We calculated lattice parameter a and minimum direct gap for 9 crystals of space group I-4m2 that contain sulfur with WC. SIESTA 5.4.2 was used for all runs. The results are listed below.

| crystal | a (Å) | minimum direct gap (eV) |
|---|---|---|
| Mg5Se4S | 4.2009 | 2.6 |
| MgZn2S3 | 3.8773 | 2.5 |
| MgZn2SeS2 | 3.9537 | 2.0 |
| Zn5Se4S | 3.9860 | 1.4 |
| MgCd2SeS2 | 4.1712 | 1.4 |
| Zn3TeS2 | 4.0037 | 1.2 |
| Cd5Se4S | 4.2958 | 0.7 |
| Cd3TeS2 | 4.3048 | 0.6 |
| Sc2SeS2 | 3.8398 | 0.5 |

We find no clear trend of the minimum direct gap with the lattice parameter a in this set. The largest lattice parameter a is found for Cd3TeS2, with 4.3048 Å. The smallest is found for Sc2SeS2, with 3.8398 Å.